Crystals of three elements: mean nearest-neighbour distance and density

For 7 crystals of three elements, the table gives the mean nearest-neighbour distance and density calculated with LDA in ABINIT.

| crystal | structure | mean nearest-neighbour distance (Å) | density (g/cm³) |
|---|---|---|---|
| Al2AsP | P-4m2 | 2.38 | 3.15 |
| CaTiO3 | cubic perovskite | 2.06 | 4.11 |
| Al2InN3 | P3m1 | 1.90 | 4.98 |
| LiZnAs | half-Heusler | 2.51 | 5.03 |
| LiCu2Si | Heusler | 2.43 | 6.11 |
| BaTiO3 | cubic perovskite | 2.13 | 6.34 |
| VMoC2 | P-3m1 | 2.11 | 7.44 |

There is no clear link between mean nearest-neighbour distance and density among these crystals.